Computed band gap, volume per atom and formation energy of crystals that contain strontium

Here we turn to 12 crystals that contain strontium. Their band gap, volume per atom and formation energy, as listed in the table, come from calculations with OFR2 performed in VASP 6.6.1. As for the mean atomic mass, it follows from the formula alone and is not a product of the calculations.

| crystal | structure | band gap (eV) | volume per atom (Å³) | mean atomic mass (u) | formation energy (eV/atom) |
|---|---|---|---|---|---|
| SrYPb6 | Fm-3m | 0.00 | 28.89 | 177 | −0.3816 |
| KSrNb2O6 | P4/mmm | 0.00 | 12.85 | 41 | −2.8611 |
| KSrZr2O6 | P4/mmm | 0.00 | 14.32 | 41 | −2.9642 |
| Sr3GaO | Pm-3m | 0.00 | 26.31 | 70 | −1.2777 |
| KSrHf2O6 | P4/mmm | 0.00 | 13.88 | 58 | −3.0704 |
| KSrTi2O6 | P4/mmm | 0.00 | 11.93 | 32 | −2.8597 |
| Sr2CaTe3 | P-3m1 | 1.81 | 34.56 | 100 | −1.8432 |
| Sr2CaSe3 | P-3m1 | 2.27 | 28.30 | 75 | −2.1809 |
| Sr2CaS3 | P-3m1 | 2.49 | 25.29 | 52 | −2.3077 |
| BaSrNbAlO6 | F-43m | 3.11 | 12.14 | 44 | −3.1108 |
| Sr3CaO4 | Pm-3m | 3.36 | 16.20 | 46 | −2.8417 |
| Sr2CaO3 | P-3m1 | 3.37 | 15.80 | 44 | −2.8729 |

No crystal in the table exceeds SrYPb6 in formation energy (−0.3816 eV/atom), and none falls below BaSrNbAlO6 (−3.1108 eV/atom). A higher formation energy generally goes along with a larger volume per atom in this table. The tendency is not without exceptions. Thus KSrTi2O6 has a higher formation energy than KSrZr2O6 (−2.8597 eV/atom against −2.9642 eV/atom), yet its volume per atom is smaller: 11.93 Å³ compared with 14.32 Å³. Of the crystals listed, 8 contain oxygen. Their mean formation energy is −2.7323 eV/atom, against −1.6784 eV/atom for the remainder. Along KSrTi2O6 −2.8597 eV/atom, KSrZr2O6 −2.9642 eV/atom, KSrHf2O6 −3.0704 eV/atom, where only one element changes as one goes down its group, the formation energy diminishes from each member to the next.